Using VASP at the r2SCAN level, the minimum direct gap and formation energy were computed for 10 crystals that contain fluorine, and the table below reports them. No calculation is needed for the mean atomic mass, since it follows from the formula alone.

| crystal | structure | mean atomic mass (u) | minimum direct gap (eV) | formation energy (eV/atom) |
|---|---|---|---|---|
| AlH2F | P4/mmm | 12.0 | 4.53 | -1.296 |
| MgHF | P4/nmm | 14.8 | 2.03 | -1.931 |
| KAlF4 | I-4m2 | 23.7 | 7.51 | -3.532 |
| ZnF2 | fluorite | 34.5 | 4.92 | -2.474 |
| RbSbF6 | R-3 | 40.2 | 6.15 | -2.816 |
| AlCuPt2F12 | P-1 | 44.3 | 0.81 | -2.092 |
| La2Sc2N3F3 | Pm | 46.7 | 2.38 | -2.749 |
| Cs3AlF6 | Fm-3m | 54.0 | 7.38 | -3.432 |
| Cs2PtCl3F3 | Fmm2 | 69.4 | 2.29 | -1.922 |
| Cs3PtF5 | P4/mbm | 76.5 | 3.26 | -2.453 |

Among all entries, KAlF4 shows the largest minimum direct gap and AlCuPt2F12 the smallest minimum direct gap, with values of 7.51 eV and 0.81 eV respectively. As a broad tendency, the crystals with a higher formation energy are the ones with a smaller minimum direct gap, though not in every case. A counterexample appears with AlH2F and AlCuPt2F12: with -1.296 eV/atom against -2.092 eV/atom, AlH2F has the higher formation energy, and still its minimum direct gap is larger, at 4.53 eV compared with 0.81 eV. Averaged over the 3 crystals that contain platinum, the minimum direct gap is 2.12 eV. For the rest of the table the mean is 4.99 eV.